This table contains calculated values of mean nearest-neighbour distance, density of states near the Fermi level and surface energy for 15 films with (11-20) faces that contain nickel. The calculations used PBEsol and were carried out in GPAW.

```
crystal,crystal structure,film,mean nearest-neighbour distance (Å),DOS within 0.2 eV of the Fermi level (states/eV per atom),surface energy (J/m²)
TiNiSi4(11-20),R-3m,7.3 Å,2.326,0.48,1.635
Co2NiSi6(11-20),P-3m1,7.5 Å,2.295,0.53,1.844
NiIrSi4(11-20),R-3m,7.8 Å,2.360,0.40,1.520
HfNiSi4(11-20),R-3m,7.3 Å,2.343,0.44,1.612
Co2NiSiGe(11-20),P3m1,7.6 Å,2.306,1.01,2.001
CoNiSi3Ge(11-20),R3m,5.7 Å,2.319,0.61,1.619
Al3NiPt(11-20),P3m1,8.2 Å,2.453,0.34,1.707
Ni2BiAs(11-20),P-6m2,3.8 Å,2.362,0.58,0.640
NiRuGe4(11-20),R-3m,4.1 Å,2.411,0.46,1.106
Al3NiCu(11-20),P3m1,4.1 Å,2.424,0.48,1.575
AlNi(11-20),R-3m,6.8 Å,2.434,0.67,1.946
CoNiSi4(11-20),R-3m,3.8 Å,2.285,0.50,1.732
CoNi(11-20),R-3m,6.1 Å,2.358,1.31,2.817
AlNiCu(11-20),P3m1,6.6 Å,2.391,0.79,1.698
NiCu(11-20),R-3m,8.7 Å,2.410,1.17,2.387
```

Of all entries, CoNi(11-20) has the highest density of states near the Fermi level, 1.31 states/eV per atom, and Al3NiPt(11-20) the lowest, 0.34 states/eV per atom. Crystals with a higher surface energy mostly have a higher density of states near the Fermi level as well.

The tendency does not hold for Al3NiPt(11-20) compared with Ni2BiAs(11-20). Although the surface energy of Al3NiPt(11-20) is higher (1.707 J/m² against 0.640 J/m²), its density of states near the Fermi level, 0.34 states/eV per atom, is lower than the 0.58 states/eV per atom of Ni2BiAs(11-20). Al3NiPt(11-20) and AlNiCu(11-20) have nearly the same surface energy (1.707 J/m² and 1.698 J/m²) but clearly different densities of states near the Fermi level (0.34 states/eV per atom and 0.79 states/eV per atom).